The table lists the band gap, ionisation energy and electron affinity of 8 sheets that contain sulfur, calculated with LDA in PySCF 2.15.1. Geometries were taken from a prior relaxation with PBE+D3(BJ).

```json
[
  {"crystal": "PtS2", "form": "single layer", "band gap (eV)": 1.748, "ionisation energy (eV)": 6.258, "electron affinity (eV)": 4.509},
  {"crystal": "TaReS4", "form": "single layer", "band gap (eV)": 1.286, "ionisation energy (eV)": 5.650, "electron affinity (eV)": 4.364},
  {"crystal": "SnS2", "form": "parallel, S over Sn", "band gap (eV)": 1.178, "ionisation energy (eV)": 6.903, "electron affinity (eV)": 5.724},
  {"crystal": "InS", "form": "turned 180°, S over In", "band gap (eV)": 1.176, "ionisation energy (eV)": 6.263, "electron affinity (eV)": 5.087},
  {"crystal": "Bi2S3", "form": "2 layers", "band gap (eV)": 1.163, "ionisation energy (eV)": 5.912, "electron affinity (eV)": 4.749},
  {"crystal": "GeS2", "form": "2 layers", "band gap (eV)": 1.066, "ionisation energy (eV)": 5.489, "electron affinity (eV)": 4.422},
  {"crystal": "HfS2", "form": "3 layers", "band gap (eV)": 0.956, "ionisation energy (eV)": 6.590, "electron affinity (eV)": 5.633},
  {"crystal": "ZrS2", "form": "parallel, S over S", "band gap (eV)": 0.850, "ionisation energy (eV)": 6.729, "electron affinity (eV)": 5.879}
]
```

A larger electron affinity is, as a rule, accompanied by a higher ionisation energy. Bi2S3 and PtS2 go against this tendency. The electron affinity of Bi2S3 is larger (4.749 eV against 4.509 eV), yet its ionisation energy is lower: 5.912 eV against 6.258 eV. The highest ionisation energy in the table belongs to SnS2, at 6.903 eV, and the lowest to GeS2, at 5.489 eV.